### Computed estimated Vickers hardness and minimum optical phonon frequency for crystals of four elements

The table below lists the estimated Vickers hardness and minimum optical phonon frequency of 6 crystals of four elements, all calculated with PET-MAD-S 1.6 in UPET 0.3.1.

| crystal | structure | estimated Vickers hardness (GPa) | min. optical phonon at Γ (cm⁻¹) |
|---|---|---|---|
| AlB2PN2 | I-4m2 | 24 | 290 |
| Ga4SbAsP2 | Pmm2 | 6 | 64 |
| AlInB2P4 | R3m | 8 | 55 |
| Al2Ga2SbAs3 | Amm2 | 5 | 51 |
| Al6SbAs3P2 | P3m1 | 6 | 43 |
| Al8GaInSb10 | Cm | 4 | 36 |

At the top end of the minimum optical phonon frequency range sits AlB2PN2 with 290 cm⁻¹, and at the bottom end sits Al8GaInSb10 with 36 cm⁻¹. In most cases, the crystals with a higher estimated Vickers hardness also show a higher minimum optical phonon frequency. Exceptions exist. Take AlInB2P4: its estimated Vickers hardness, 8 GPa, is higher than that of Ga4SbAsP2, 6 GPa. Yet its minimum optical phonon frequency, 55 cm⁻¹, is lower than that of Ga4SbAsP2, 64 cm⁻¹. Not every crystal here is necessarily makeable, and these calculations cannot settle that. Some exist only on paper.